# Summary of density, lattice parameter c, formation energy and volume per atom for crystals of space group I-42d that contain arsenic

The following table contains calculated values of the density, lattice parameter c, formation energy and volume per atom for 6 crystals of space group I-42d that contain arsenic. The calculations were performed in UPET with PET-MAD-S 1.6+D3(BJ).

```
crystal  density (g/cm³)    c (Å)  formation energy (eV/atom)  volume per atom (Å³)
CdGeAs2              5.6  11.2095                      -0.138                 24.86
CdSnAs2              5.7  11.9345                      -0.185                 27.90
CdSiAs2              5.1  10.8910                      -0.194                 23.56
MgSiAs2              3.6  10.5883                      -0.411                 23.06
CaSiAs2              3.8   8.1716                      -0.712                 23.55
SrSiAs2              4.4   7.9893                      -0.776                 24.86
```

Of the crystals in the table, CdSnAs2 has the largest volume per atom, at 27.90 Å³, and MgSiAs2 has the smallest, at 23.06 Å³. The data indicate that density and volume per atom tend to increase together. A higher density is mostly accompanied by a larger volume per atom. This does not hold for CdSiAs2 and SrSiAs2. The density is 5.1 g/cm³ for CdSiAs2 and 4.4 g/cm³ for SrSiAs2, whereas the volume per atom is 23.56 Å³ for CdSiAs2 and 24.86 Å³ for SrSiAs2, so that the volume per atom of CdSiAs2 is smaller. For reference, density is given by the mean atomic mass over the volume per atom. Expressing mass in u and volume in Å³ and multiplying by 1.6605 yields the density in g/cm³.